Crystals of space group R32 and their volume per atom and band gap

For 14 crystals of space group R32, the volume per atom and band gap were calculated with PBE. The calculations were run in Quantum ESPRESSO 7.5, and the results are collected in the table below.

```
crystal,volume per atom (Å³),band gap (eV)
GeO2,19.5,3.2
ScAlO3,10.3,4.4
KBe2BO3F2,12.4,6.1
Ta3Nb3Sb2,18.5,0.0
SrZrAl2O6,10.5,3.5
ScInO3,12.6,2.8
CaZrAl2O6,10.1,3.7
Cr3Mo3Si2,13.2,0.0
LiCuBi2O6,13.1,0.0
Zr3O,18.0,0.0
CsLiNb2Se6,25.4,0.0
CO2,9.4,5.8
TaNb5N6,10.9,0.0
BaZrAl2O6,11.2,3.1
```

Where the band gap is larger, the volume per atom is mostly smaller. The tendency does not hold for GeO2 and TaNb5N6: GeO2 has the larger band gap, 3.2 eV against 0.0 eV, but a larger volume per atom, 19.5 Å³ against 10.9 Å³. The mean band gap is 3.3 eV for the 10 crystals that contain oxygen. It is 0.0 eV for all other crystals in the table.